Results for crystals with the Heusler structure: density of states near the Fermi level and Fermi velocity

The table lists the density of states near the Fermi level and Fermi velocity of 18 crystals with the Heusler structure, calculated with LDA in FLEUR. Relaxed structures from PBEsol served as input for the calculations reported here. The mean atomic mass is not a calculated result but follows directly from the chemical formula.

```json
[
  {"crystal": "CdFe2Ru", "DOS within 0.2 eV of the Fermi level (states/eV per atom)": 1.326, "mean Fermi velocity (×10⁵ m/s)": 1.6, "mean atomic mass (u)": 81.3},
  {"crystal": "VGaFe2", "DOS within 0.2 eV of the Fermi level (states/eV per atom)": 0.170, "mean Fermi velocity (×10⁵ m/s)": 2.3, "mean atomic mass (u)": 58.1},
  {"crystal": "Mn2CrSi", "DOS within 0.2 eV of the Fermi level (states/eV per atom)": 0.874, "mean Fermi velocity (×10⁵ m/s)": 2.3, "mean atomic mass (u)": 47.5},
  {"crystal": "VFeRu2", "DOS within 0.2 eV of the Fermi level (states/eV per atom)": 1.122, "mean Fermi velocity (×10⁵ m/s)": 2.9, "mean atomic mass (u)": 77.2},
  {"crystal": "NbAlCu2", "DOS within 0.2 eV of the Fermi level (states/eV per atom)": 0.734, "mean Fermi velocity (×10⁵ m/s)": 3.0, "mean atomic mass (u)": 61.7},
  {"crystal": "FeRu2Sn", "DOS within 0.2 eV of the Fermi level (states/eV per atom)": 0.834, "mean Fermi velocity (×10⁵ m/s)": 3.0, "mean atomic mass (u)": 94.2},
  {"crystal": "TiNi2Sn", "DOS within 0.2 eV of the Fermi level (states/eV per atom)": 0.653, "mean Fermi velocity (×10⁵ m/s)": 3.1, "mean atomic mass (u)": 71.0},
  {"crystal": "LiSc2Ir", "DOS within 0.2 eV of the Fermi level (states/eV per atom)": 0.623, "mean Fermi velocity (×10⁵ m/s)": 4.1, "mean atomic mass (u)": 72.3},
  {"crystal": "Sc2ZnPt", "DOS within 0.2 eV of the Fermi level (states/eV per atom)": 0.571, "mean Fermi velocity (×10⁵ m/s)": 4.3, "mean atomic mass (u)": 87.6},
  {"crystal": "MnPt2Sb", "DOS within 0.2 eV of the Fermi level (states/eV per atom)": 0.614, "mean Fermi velocity (×10⁵ m/s)": 5.4, "mean atomic mass (u)": 141.7},
  {"crystal": "BeGaPt2", "DOS within 0.2 eV of the Fermi level (states/eV per atom)": 0.463, "mean Fermi velocity (×10⁵ m/s)": 7.1, "mean atomic mass (u)": 117.2},
  {"crystal": "LiGa2Ir", "DOS within 0.2 eV of the Fermi level (states/eV per atom)": 0.407, "mean Fermi velocity (×10⁵ m/s)": 7.8, "mean atomic mass (u)": 84.7},
  {"crystal": "LiAl2Ir", "DOS within 0.2 eV of the Fermi level (states/eV per atom)": 0.388, "mean Fermi velocity (×10⁵ m/s)": 7.8, "mean atomic mass (u)": 63.3},
  {"crystal": "LiAl2Rh", "DOS within 0.2 eV of the Fermi level (states/eV per atom)": 0.370, "mean Fermi velocity (×10⁵ m/s)": 8.2, "mean atomic mass (u)": 41.0},
  {"crystal": "LiIn2Ir", "DOS within 0.2 eV of the Fermi level (states/eV per atom)": 0.366, "mean Fermi velocity (×10⁵ m/s)": 8.9, "mean atomic mass (u)": 107.2},
  {"crystal": "LiGa2Ni", "DOS within 0.2 eV of the Fermi level (states/eV per atom)": 0.248, "mean Fermi velocity (×10⁵ m/s)": 9.5, "mean atomic mass (u)": 51.3},
  {"crystal": "LiGa2Pd", "DOS within 0.2 eV of the Fermi level (states/eV per atom)": 0.234, "mean Fermi velocity (×10⁵ m/s)": 10.5, "mean atomic mass (u)": 63.2},
  {"crystal": "LiAl2Pd", "DOS within 0.2 eV of the Fermi level (states/eV per atom)": 0.224, "mean Fermi velocity (×10⁵ m/s)": 10.7, "mean atomic mass (u)": 41.8}
]
```

In general, a higher density of states near the Fermi level goes with a lower Fermi velocity in this table, although the relation does not hold for every pair. An exception to this tendency is BeGaPt2: its density of states near the Fermi level is higher than that of VGaFe2 (0.463 states/eV per atom against 0.170 states/eV per atom), yet its Fermi velocity is higher (7.1 ×10⁵ m/s against 2.3 ×10⁵ m/s). Among the listed crystals, the density of states near the Fermi level of CdFe2Ru is highest and that of VGaFe2 is lowest, with 1.326 states/eV per atom and 0.170 states/eV per atom respectively.